The table lists volume per atom, formation energy, density and density of states near the Fermi level for 8 crystals of space group P6_3mc that contain germanium, calculated with PBEsol in GPAW.

```
crystal  volume per atom (Å³)  formation energy (eV/atom)  density (g/cm³)  DOS within 0.2 eV of the Fermi level (states/eV per atom)
CaGe2                   23.11                     −0.5131            4.438                                                       0.12
Ge3C                    17.10                      0.5639            5.580                                                       0.17
Ge3Pb                   26.93                      0.2023            6.552                                                       0.18
LiTlGe                  21.55                     −0.0762            7.292                                                       0.18
ScAuGe                  18.25                     −0.8079            9.538                                                       0.29
YAuGe                   20.31                     −0.9220            9.771                                                       0.25
LuCdGe                  20.38                     −0.4043            9.780                                                       0.34
LuPdGe                  18.33                     −0.9303           10.691                                                       0.53
```

The highest density in the table belongs to LuPdGe (10.691 g/cm³), the lowest density to CaGe2 (4.438 g/cm³). A higher density of states near the Fermi level mostly goes with a higher density in this set. The tendency does not hold in every case. Compare ScAuGe and YAuGe: the former has the higher density of states near the Fermi level (0.29 states/eV per atom against 0.25 states/eV per atom), but its density is lower (9.538 g/cm³ against 9.771 g/cm³).